**Calculated density of states near the Fermi level and mean nearest-neighbour distance for films that contain carbon**

We look at 14 films that contain carbon in this table. The density of states near the Fermi level and mean nearest-neighbour distance were calculated with r2SCAN, using VASP.

```json
[
  {"crystal": "LaC2(001)", "crystal structure": "I4/mmm", "film": "9.8 Å", "DOS within 0.2 eV of the Fermi level (states/eV per atom)": 0.41, "mean nearest-neighbour distance (Å)": 1.7090},
  {"crystal": "YNiC2(010)", "crystal structure": "Amm2", "film": "6.7 Å", "DOS within 0.2 eV of the Fermi level (states/eV per atom)": 0.50, "mean nearest-neighbour distance (Å)": 1.7942},
  {"crystal": "SnC(11-20)", "crystal structure": "R-3m", "film": "7.1 Å", "DOS within 0.2 eV of the Fermi level (states/eV per atom)": 0.16, "mean nearest-neighbour distance (Å)": 1.8117},
  {"crystal": "NbSiC2(11-20)", "crystal structure": "R3m", "film": "9.6 Å", "DOS within 0.2 eV of the Fermi level (states/eV per atom)": 0.28, "mean nearest-neighbour distance (Å)": 1.9066},
  {"crystal": "HfTi2CN2(10-10)", "crystal structure": "P-3m1", "film": "8.0 Å", "DOS within 0.2 eV of the Fermi level (states/eV per atom)": 0.38, "mean nearest-neighbour distance (Å)": 2.0338},
  {"crystal": "TiTaC(11-20)", "crystal structure": "P3m1", "film": "4.6 Å", "DOS within 0.2 eV of the Fermi level (states/eV per atom)": 0.77, "mean nearest-neighbour distance (Å)": 2.0476},
  {"crystal": "SiGe2C(11-20)", "crystal structure": "P3m1", "film": "5.3 Å", "DOS within 0.2 eV of the Fermi level (states/eV per atom)": 0.56, "mean nearest-neighbour distance (Å)": 2.0518},
  {"crystal": "Ti2CN(010)", "crystal structure": "Cmmm", "film": "4.2 Å", "DOS within 0.2 eV of the Fermi level (states/eV per atom)": 0.38, "mean nearest-neighbour distance (Å)": 2.0712},
  {"crystal": "Hf3Ti2C5(010)", "crystal structure": "Immm", "film": "9.0 Å", "DOS within 0.2 eV of the Fermi level (states/eV per atom)": 0.16, "mean nearest-neighbour distance (Å)": 2.2031},
  {"crystal": "Hf4CN(010)", "crystal structure": "Cmmm", "film": "3.8 Å", "DOS within 0.2 eV of the Fermi level (states/eV per atom)": 0.91, "mean nearest-neighbour distance (Å)": 2.2077},
  {"crystal": "Hf6CN5(100)", "crystal structure": "C2/m", "film": "20.3 Å", "DOS within 0.2 eV of the Fermi level (states/eV per atom)": 0.25, "mean nearest-neighbour distance (Å)": 2.2192},
  {"crystal": "Hf2TaC3(001)", "crystal structure": "Immm", "film": "14.5 Å", "DOS within 0.2 eV of the Fermi level (states/eV per atom)": 0.30, "mean nearest-neighbour distance (Å)": 2.2202},
  {"crystal": "Nb2CS(11-20)", "crystal structure": "P6_3/mmc", "film": "8.2 Å", "DOS within 0.2 eV of the Fermi level (states/eV per atom)": 0.48, "mean nearest-neighbour distance (Å)": 2.2432},
  {"crystal": "ZrC(001)", "crystal structure": "rock salt", "film": "7.0 Å", "DOS within 0.2 eV of the Fermi level (states/eV per atom)": 0.16, "mean nearest-neighbour distance (Å)": 2.2902}
]
```

Here is a pair with almost the same mean nearest-neighbour distance: HfTi2CN2(10-10) at 2.0338 Å, TiTaC(11-20) at 2.0476 Å. The density of states near the Fermi level tells them apart. It is 0.38 states/eV per atom for HfTi2CN2(10-10) and 0.77 states/eV per atom for TiTaC(11-20). The mean nearest-neighbour distance and the density of states near the Fermi level do not follow each other in any clear way in this set.